The following table gathers 10 crystals that contain antimony, together with their formation energy, bulk modulus and maximum zone-centre phonon frequency without LO shift as calculated at the PBEsol level in the unnamed plane-wave code. Whether all of these crystals can be made is not something these calculations reveal, and some exist only on paper.

| crystal | structure | formation energy (eV/atom) | bulk modulus (GPa) | max. phonon at Γ, no LO shift (cm⁻¹) |
|---|---|---|---|---|
| Al4SbAs3 | P-43m | -0.3329 | 66.45 | 382 |
| GaIn3Sb3N | Pmm2 | 0.1353 | 56.41 | 326 |
| Al7Sb2As4P | R3m | -0.3263 | 66.85 | 427 |
| AlInSbN | P3m1 | 0.0079 | 71.27 | 658 |
| AlGa3Sb3P | Pmm2 | -0.1676 | 58.40 | 369 |
| NbGa2SbO8 | Cm | -1.9647 | 172.05 | 907 |
| ScNiSb | half-Heusler | -0.9505 | 115.38 | 248 |
| BaZnPdSb2 | P4/nmm | -0.7066 | 67.07 | 172 |
| In2BSb3 | Imm2 | 0.2057 | 54.28 | 534 |
| Zr2GaSb3 | P-4m2 | -0.6536 | 101.55 | 206 |

- There is a general tendency in the table for the formation energy to decrease as the bulk modulus increases.
- Not every pair follows the trend. Compare AlInSbN and Al4SbAs3: the bulk modulus is 71.27 GPa for AlInSbN and 66.45 GPa for Al4SbAs3, while the formation energy is 0.0079 eV/atom and -0.3329 eV/atom, so here the formation energy is higher for the crystal whose bulk modulus is higher.
- The formation energy is highest for In2BSb3, at 0.2057 eV/atom, and lowest for NbGa2SbO8, at -1.9647 eV/atom.
- For the 3 crystals in the table that contain indium, the formation energy averages 0.1163 eV/atom. The other crystals have a mean formation energy of -0.7289 eV/atom.